Calculation results for copper-doped crystals, substitution energy, distance to the site's neighbours and change in volume per atom

The table covers 12 copper-doped crystals. Its columns give the substitution energy, distance to the site's neighbours and change in volume per atom. Every value comes from a calculation with PET-OMat-S in UPET 0.3.1.

| crystal | crystal structure | defect | substitution energy (eV) | mean distance to neighbours (Å) | change in volume (%) |
|---|---|---|---|---|---|
| CdHg2Te3 | C2 | Cu-doped, cell of 24 atoms | 0.596 | 2.544 | −3.55 |
| AlAg6Sn | Pmm2 | Cu-doped, cell of 32 atoms | 0.184 | 2.889 | −0.97 |
| Ag | P6_3/mmc | Cu-doped, cell of 36 atoms | 0.365 | 2.887 | −0.77 |
| NiSi2 | fluorite | Cu-doped, cell of 48 atoms | −0.450 | 2.480 | −0.65 |
| Mg3Zn2CdO6 | P31m | Cu-doped, cell of 36 atoms | 2.559 | 1.991 | −0.24 |
| MgSnO3 | R-3 | Cu-doped, cell of 40 atoms | 5.180 | 2.163 | 0.01 |
| Fe2Co3Ni3 | P-4m2 | Cu-doped, cell of 32 atoms | 0.633 | 2.504 | 0.08 |
| TiCrP | P-62m | Cu-doped, cell of 27 atoms | 0.910 | 2.655 | 0.54 |
| RuSb2 | Pnnm | Cu-doped, cell of 24 atoms | 1.159 | 2.691 | 0.66 |
| CoNi2RuSi8 | P2/m | Cu-doped, cell of 24 atoms | 1.378 | 2.417 | 0.94 |
| CoNi2Si6 | P-3m1 | Cu-doped, cell of 36 atoms | 2.035 | 2.390 | 1.28 |
| MnNiSb | half-Heusler | Cu-doped, cell of 24 atoms | 0.835 | 2.617 | 1.34 |

Crystals with a higher substitution energy mostly have a smaller distance to the site's neighbours. Cu-doped RuSb2 and Cu-doped NiSi2 break the tendency. With 1.159 eV, the substitution energy of Cu-doped RuSb2 is higher than the −0.450 eV of Cu-doped NiSi2. Its distance to the site's neighbours, 2.691 Å, is larger than the 2.480 Å of Cu-doped NiSi2. For Cu-doped AlAg6Sn, the distance to the site's neighbours is 2.889 Å. No other crystal here reaches that. At the other end stands Cu-doped Mg3Zn2CdO6, with 1.991 Å.